Listed here are 11 crystals of space group P2_1/c with their bulk modulus, density, maximum zone-centre phonon frequency without LO shift and shear modulus, all calculated with PET-OMAD-S using UPET.

| crystal | bulk modulus (GPa) | density (g/cm³) | max. phonon at Γ, no LO shift (cm⁻¹) | shear modulus (GPa) |
|---|---|---|---|---|
| CaMgTe4 | 35 | 5.065 | 228.75 | 13.22 |
| PdPtTe4 | 89 | 9.427 | 170.54 | 19.95 |
| WSe3 | 57 | 7.911 | 285.41 | 25.04 |
| MgBeTe4 | 50 | 5.969 | 299.41 | 30.56 |
| HfSe2 | 59 | 8.416 | 235.82 | 39.04 |
| TaInSe2S2 | 76 | 6.779 | 341.05 | 39.98 |
| MgBeSe4 | 65 | 5.033 | 333.48 | 41.52 |
| MgBeS4 | 77 | 2.798 | 476.13 | 49.55 |
| Pt5S4 | 165 | 12.392 | 378.73 | 59.05 |
| RuP4 | 149 | 4.923 | 498.30 | 96.74 |
| OsP4 | 162 | 6.830 | 504.34 | 101.19 |

The values of bulk modulus span the interval between CaMgTe4, with 35 GPa, and Pt5S4, with 165 GPa. Where the shear modulus is higher, the bulk modulus is generally higher too. HfSe2 is an exception: its shear modulus is higher than that of PdPtTe4 (39.04 GPa against 19.95 GPa), yet its bulk modulus is lower (59 GPa against 89 GPa).